# Computed minimum direct gaps, crystals that contain antimony

For 13 crystals that contain antimony, minimum direct gaps were calculated with HSE03, using VASP. The results are collected below. The crystal structures had been relaxed with PBE+D3(BJ) before these calculations. The mean atomic masses were not computed but derived from the formulas.

| crystal | structure | mean atomic mass (u) | minimum direct gap (eV) |
|---|---|---|---|
| BiSbTe3 | P2_1/m | 142.7 | 0.4 |
| BiSbTe3 | C2/m | 142.7 | 0.2 |
| Sb2TeSe2 | R-3m | 105.8 | 0.3 |
| SbAsTeSe2 | R3m | 96.4 | 0.5 |
| Sb2Se3 | Pnma | 96.1 | 1.1 |
| BiSbTe3 | R3m | 142.7 | 0.2 |
| Sb2Te3 | Pnma | 125.3 | 0.6 |
| TaSbCl8 | P2 | 58.6 | 2.6 |
| Sb2Te2S | R3m | 106.2 | 0.6 |
| Sb2O3 | Pccn | 58.3 | 2.6 |
| AlSbTeSe2 | R3m | 86.9 | 0.5 |
| Sb2S3 | C2/m | 67.9 | 1.3 |
| BiSbTeSe2 | R3m | 123.3 | 0.6 |

Crystals that contain tellurium, 9 in number, average 0.4 eV in minimum direct gap, compared with 1.9 eV for the rest. For most crystals, the higher the mean atomic mass, the smaller the minimum direct gap. The trend does not always hold. Sb2Te3 has a higher mean atomic mass than Sb2TeSe2 (125.3 u against 105.8 u), yet its minimum direct gap is larger: 0.6 eV compared with 0.3 eV.